## Results for crystals of three elements: mean nearest-neighbour distance, transverse speed of sound, maximum zone-centre phonon frequency without LO shift and shear modulus

The table lists the mean nearest-neighbour distance, transverse speed of sound, maximum zone-centre phonon frequency without LO shift and shear modulus of 19 crystals of three elements, which we calculate with PET-MAD-S 1.6 in UPET 0.3.1.

```
crystal      structure  mean nearest-neighbour distance (Å)  transverse speed of sound (km/s)  max. phonon at Γ, no LO shift (cm⁻¹)  shear modulus (GPa)
Hf2AlCu        Heusler                               2.8381                              1.47                                   311                22.79
GaIn4As5           I-4                               2.5517                              2.25                                   233                27.96
BaAsH              R3m                               1.9889                              2.07                                  2029                19.50
ZnPtSe2           C2/m                               2.4091                              1.52                                   285                19.51
ScVMo2            P2/m                               2.6891                              2.89                                   306                61.61
Ga5InSb6          P3m1                               2.6679                              2.19                                   221                26.51
TaRuGe           P-6m2                               2.5925                              1.97                                   243                50.07
HfWO4               Pc                               2.0328                              2.90                                   688                90.78
Mg10TlPb            C2                               3.1763                              2.10                                   246                17.27
Sr3PbF8           C2/m                               2.5117                              2.52                                   334                33.09
ScInN2          Pna2_1                               2.1195                              3.03                                   606                47.88
Cs4SnS4          P-43m                               2.9073                              1.55                                   318                 8.94
ZrPdSn    half-Heusler                               2.7511                              2.66                                   200                57.97
Sr2BiH          P4/mmm                               2.8453                              2.21                                   708                25.01
MoSiC2           P-4m2                               1.9334                              3.26                                   672                56.07
W3MoSi8           Immm                               2.5866                              4.40                                   446               175.16
Zn5Te4S            R3m                               2.5495                              2.18                                   304                25.60
Ca2AgPb           Amm2                               3.1683                              1.89                                   179                20.25
Sc3AlN4         I4/mmm                               2.1327                              6.32                                   612               169.96
```

Hf2AlCu gives the lowest transverse speed of sound we find in this table, 1.47 km/s, while Sc3AlN4 gives the highest transverse speed of sound, 6.32 km/s. Sorting the rows by shear modulus shows that the transverse speed of sound mostly grows along with it, so a higher shear modulus tends to mean a higher transverse speed of sound. The tendency does not hold for TaRuGe and Sr2BiH. Although TaRuGe has the higher shear modulus of the two, 50.07 GPa against 25.01 GPa, its transverse speed of sound of 1.97 km/s is lower than the 2.21 km/s of Sr2BiH. Among the crystals that contain scandium, 3 in all, the mean transverse speed of sound is 4.08 km/s. For the rest it is 2.32 km/s.